Table of work function and density of states near the Fermi level for a set of films with (001) faces

This report covers 10 films with (001) faces. Their work function and density of states near the Fermi level were obtained from PBEsol calculations carried out in SIESTA 5.4.2 and are given in the following table. Structural relaxation had been carried out in advance with PBE, and the resulting geometries were used as given.

```json
[
  {"crystal": "LuTiN2(001)", "crystal structure": "–", "film": "10 Å, Ti at the surface", "work function (eV)": 3.25, "DOS within 0.2 eV of the Fermi level (states/eV per atom)": 0.3},
  {"crystal": "Ti2NbN3(001)", "crystal structure": "I4/mmm", "film": "6.5 Å", "work function (eV)": 3.05, "DOS within 0.2 eV of the Fermi level (states/eV per atom)": 0.3},
  {"crystal": "Ta2NbC3(001)", "crystal structure": "I4/mmm", "film": "6.7 Å", "work function (eV)": 3.59, "DOS within 0.2 eV of the Fermi level (states/eV per atom)": 0.4},
  {"crystal": "NbC(001)", "crystal structure": "rock salt", "film": "6.7 Å", "work function (eV)": 3.47, "DOS within 0.2 eV of the Fermi level (states/eV per atom)": 0.4},
  {"crystal": "In(001)", "crystal structure": "bcc", "film": "9.5 Å", "work function (eV)": 3.70, "DOS within 0.2 eV of the Fermi level (states/eV per atom)": 0.5},
  {"crystal": "MnCu5(001)", "crystal structure": "P2/m", "film": "6.3 Å", "work function (eV)": 4.74, "DOS within 0.2 eV of the Fermi level (states/eV per atom)": 0.5},
  {"crystal": "NiGe(001)", "crystal structure": "Pnma", "film": "5.8 Å", "work function (eV)": 4.33, "DOS within 0.2 eV of the Fermi level (states/eV per atom)": 0.6},
  {"crystal": "WSi2(001)", "crystal structure": "I4/mmm", "film": "7.9 Å", "work function (eV)": 4.50, "DOS within 0.2 eV of the Fermi level (states/eV per atom)": 0.6},
  {"crystal": "Fe2N(001)", "crystal structure": "Pbcn", "film": "4.7 Å", "work function (eV)": 3.69, "DOS within 0.2 eV of the Fermi level (states/eV per atom)": 1.1},
  {"crystal": "AlCo2Cu2(001)", "crystal structure": "I4/mmm", "film": "14.6 Å", "work function (eV)": 4.42, "DOS within 0.2 eV of the Fermi level (states/eV per atom)": 1.2}
]
```

The table shows a tendency for density of states near the Fermi level and work function to increase together, though not without exceptions. Fe2N(001) and MnCu5(001) form an exception: the higher density of states near the Fermi level belongs to Fe2N(001) (1.1 states/eV per atom, compared with 0.5 states/eV per atom), whereas its work function (3.69 eV) is smaller than that of MnCu5(001) (4.74 eV). A distinction can be drawn between the 3 crystals that contain nitrogen, with a mean work function of 3.33 eV, and the rest, with 4.11 eV. The values of work function are bounded by those of MnCu5(001) and Ti2NbN3(001), at 4.74 eV and 3.05 eV respectively.